This table brings together the maximum shift of a host atom and maximum gap near the Fermi level of 17 phosphorus vacancies. The numbers come from calculations with PBE in GPAW.

```
crystal     crystal structure                                            defect  max. shift of a host atom (Å)  max. gap near the Fermi level (eV)
AlP               zinc blende                       P vacancy, cell of 53 atoms                            0.1                               1.126
BP                   wurtzite                       P vacancy, cell of 35 atoms                            0.2                               0.765
MgGeP2                  I-42d                       P vacancy, cell of 31 atoms                            0.2                               0.792
Al4As3P                  Pmm2                       P vacancy, cell of 31 atoms                            0.3                               0.700
GeP                         –  P vacancy (site 3 of 3), sheet, cell of 35 atoms                            0.3                               0.562
InP                  wurtzite                       P vacancy, cell of 35 atoms                            0.3                               0.550
LiP5                   Pna2_1         P vacancy (site 5 of 5), cell of 23 atoms                            0.4                               0.273
SiGe5AsP5                   –  P vacancy (site 2 of 5), sheet, cell of 35 atoms                            0.4                               0.552
Al2In4AsP5                 Pm         P vacancy (site 2 of 5), cell of 23 atoms                            0.4                               0.284
AsPTe3                      –                P vacancy, sheet, cell of 29 atoms                            0.5                               0.391
Al2AsP                   P3m1                       P vacancy, cell of 35 atoms                            0.5                               0.660
Si2P2O                 Cmc2_1                       P vacancy, cell of 29 atoms                            0.7                               0.810
BPO4                      I-4                       P vacancy, cell of 29 atoms                            0.9                               4.583
AlBP2                      Pm         P vacancy (site 4 of 6), cell of 23 atoms                            1.0                               0.752
As4P3Br3                    –  P vacancy (site 2 of 3), sheet, cell of 29 atoms                            2.0                               0.508
Li3Be4AgP4               I4mm         P vacancy (site 1 of 3), cell of 23 atoms                            2.2                               0.397
Cd2PI                    P3m1                       P vacancy, cell of 35 atoms                            2.8                               0.856
```

There is no clear link between the maximum shift of a host atom and the maximum gap near the Fermi level in these results. For the 3 entries that contain boron, the mean maximum gap near the Fermi level comes to 2.033 eV, while the remaining crystals average 0.604 eV.